# Calculated change in volume per atom and gap between filled and empty levels of molybdenum-doped crystals

All values below come from r2SCAN calculations in the unnamed code and give the change in volume per atom and gap between filled and empty levels of 8 molybdenum-doped crystals.

```
crystal    crystal structure                      defect  change in volume (%)  gap between filled and empty levels (eV)
MgTaNbO6             P-42_1m  Mo-doped, cell of 36 atoms                 -0.47                                      0.56
ZnO                 wurtzite  Mo-doped, cell of 36 atoms                  2.84                                      0.00
CdSe                wurtzite  Mo-doped, cell of 36 atoms                 -0.51                                      0.00
Si                      Cmcm  Mo-doped, cell of 36 atoms                  1.15                                      0.47
LaAlO3                  R-3c  Mo-doped, cell of 40 atoms                  3.03                                      1.94
Al2GaInO6                 R3  Mo-doped, cell of 40 atoms                  2.87                                      1.04
Ge                   diamond  Mo-doped, cell of 54 atoms                  0.40                                      0.35
TaP                   I4_1md  Mo-doped, cell of 36 atoms                 -0.54                                      0.00
```

Across the table, gaps between filled and empty levels and changes in volume per atom mostly rise together. Compare Mo-doped MgTaNbO6 with Mo-doped ZnO: the gap between filled and empty levels of Mo-doped MgTaNbO6 is larger at 0.56 eV (against 0.00 eV), but its change in volume per atom of -0.47 % is smaller than the 2.84 % of Mo-doped ZnO.